**Calculated shear modulus, maximum zone-centre phonon frequency without LO shift and formation energy across crystals of space group Cmmm**

Here we have 8 crystals of space group Cmmm. Their shear modulus, maximum zone-centre phonon frequency without LO shift and formation energy were computed with SevenNet-0, using SevenNet.

| crystal | shear modulus (GPa) | max. phonon at Γ, no LO shift (cm⁻¹) | formation energy (eV/atom) |
|---|---|---|---|
| GeSnTe2O2 | 24.2 | 541.87 | -0.6068 |
| Al4NiIr2Ru | 42.3 | 387.85 | -0.8564 |
| Ni2PtRu3 | 42.5 | 224.94 | 0.1057 |
| TaSO | 52.0 | 559.08 | -1.7731 |
| Al3CoRu2 | 62.6 | 304.20 | -0.6754 |
| Ba3ZrNb2O9 | 73.6 | 590.06 | -2.9442 |
| Nb4CN3 | 75.1 | 570.51 | -0.8599 |
| Zr3HfN4 | 98.2 | 481.86 | -1.7323 |

For the formation energy, the extremes are Ni2PtRu3 (0.1057 eV/atom) and Ba3ZrNb2O9 (-2.9442 eV/atom). As a rule, crystals with a higher formation energy here have a lower maximum zone-centre phonon frequency without LO shift, though not every pair follows it.

The tendency does not hold for GeSnTe2O2 compared with Al4NiIr2Ru. Although the formation energy of GeSnTe2O2 is higher, at -0.6068 eV/atom against -0.8564 eV/atom, its maximum zone-centre phonon frequency without LO shift of 541.87 cm⁻¹ is higher than the 387.85 cm⁻¹ of Al4NiIr2Ru. Among the crystals that contain ruthenium, 3 in number, the mean formation energy is -0.4754 eV/atom. For the other crystals it is -1.5833 eV/atom. The formation energy hardly separates Al4NiIr2Ru (-0.8564 eV/atom) from Nb4CN3 (-0.8599 eV/atom), while the maximum zone-centre phonon frequency without LO shift does: 387.85 cm⁻¹ for Al4NiIr2Ru, 570.51 cm⁻¹ for Nb4CN3.